Below are the density and net spin moment per atom of 17 crystals of three elements. All values were calculated at the PBEsol level with VASP 6.6.1.

```
crystal,structure,density (g/cm³),net moment per atom (μB)
CoNi5Cu2,Pm,9.395,0.527
ZrFeF6,Fm-3m,3.273,0.500
MnFeNi2,Cmmm,8.759,0.000
GdAl3Au,I4mm,7.458,1.401
Fe2CoPt5,I4/mmm,17.243,1.218
CrSiO4,Cmmm,4.619,0.333
Fe7Co4Ni3,P4mm,8.681,1.978
MnAlPd2,I4/mmm,8.647,0.000
MgVO2,C2/m,4.792,0.000
TmInCu2,Heusler,9.810,0.369
NbVO4,Pbcn,5.443,0.330
LuVIn,Fmm2,9.121,0.000
LaFe3O6,P3m1,5.465,1.460
Mn3Ni2Pd,P2/m,8.431,2.176
Li2CoSe2,P-4m2,4.052,0.523
ZrCuO3,R-3,5.937,0.000
PrCrO3,cubic perovskite,7.310,0.000
```

The net spin moment per atom and the density vary largely independently of each other in these data.